**Density and volume per atom of crystals of three elements: calculated values**

The table lists the density and volume per atom of 10 crystals of three elements, as calculated at the vdW-DF3-opt1 level with Quantum ESPRESSO. The mean atomic mass was determined from the formula of each crystal, not from the calculations.

```
crystal	structure	density (g/cm³)	mean atomic mass (u)	volume per atom (Å³)
Bi2TeSe2	R3m	7.759	141	30.111
Al2InNi3	P-3m1	7.378	57	12.936
Sb2TeSe2	R3m	6.206	106	28.314
Cu3SbTe4	I-42m	6.167	103	27.694
InGeTe3	P-31m	6.045	114	31.327
SrZrO3	R-3c	5.454	45	13.813
Cu8Se3O	F-43m	5.234	63	20.129
CaMg3Se4	Cm	3.176	54	28.030
H9C14I	Pnma	1.970	13	10.682
H3C4N	P-1	1.443	8	9.360
```

The extremes of the density are given by Bi2TeSe2 with 7.759 g/cm³ at the upper end and by H3C4N with 1.443 g/cm³ at the lower end. Where the density is higher, the mean atomic mass is mostly higher too. Al2InNi3 goes against this: its density is higher than that of InGeTe3 (7.378 g/cm³ against 6.045 g/cm³), yet its mean atomic mass is lower (57 u against 114 u). The lower density of InGeTe3 compared with Al2InNi3 is obtained despite its heavier atoms. The reason is the volume per atom, which is 31.327 Å³ for InGeTe3 and 12.936 Å³ for Al2InNi3. Density being mean atomic mass over volume per atom, the difference in volume decides the result. Averaged over the 4 crystals that contain tellurium, the density is 6.544 g/cm³. For the remaining crystals, the average is 4.109 g/cm³.